# Computed values of density of states near the Fermi level and maximum shift of a host atom for point defects in crystals that contain titanium

The table below contains 6 point defects in crystals that contain titanium, together with their density of states near the Fermi level and maximum shift of a host atom as calculated in the unnamed plane-wave code with r2SCAN.

```json
[
  {"crystal": "Ti3PtSi4", "crystal structure": "Pm", "defect": "Ti vacancy (site 2 of 3), cell of 31 atoms", "DOS within 0.4 eV of the Fermi level (states/eV per atom)": 0.526, "max. shift of a host atom (Å)": 0.13},
  {"crystal": "Hf2Ti2C3N", "crystal structure": "R-3m", "defect": "N vacancy, cell of 31 atoms", "DOS within 0.4 eV of the Fermi level (states/eV per atom)": 0.227, "max. shift of a host atom (Å)": 0.09},
  {"crystal": "TiNbAl12W2", "crystal structure": "Pmmm", "defect": "W-on-Al antisite (site 1 of 6), cell of 32 atoms", "DOS within 0.4 eV of the Fermi level (states/eV per atom)": 0.316, "max. shift of a host atom (Å)": 0.02},
  {"crystal": "TiSi2", "crystal structure": "Cmcm", "defect": "Ti vacancy, cell of 29 atoms", "DOS within 0.4 eV of the Fermi level (states/eV per atom)": 0.265, "max. shift of a host atom (Å)": 0.16},
  {"crystal": "Ba2TiRuO6", "crystal structure": "P4/mmm", "defect": "O vacancy (next to 2 Ru), cell of 39 atoms", "DOS within 0.4 eV of the Fermi level (states/eV per atom)": 0.241, "max. shift of a host atom (Å)": 0.10},
  {"crystal": "Hf3TiN4", "crystal structure": "C2/m", "defect": "Hf vacancy (site 3 of 4), cell of 47 atoms", "DOS within 0.4 eV of the Fermi level (states/eV per atom)": 0.308, "max. shift of a host atom (Å)": 0.15}
]
```

There is no clear tendency linking the maximum shift of a host atom to the density of states near the Fermi level here.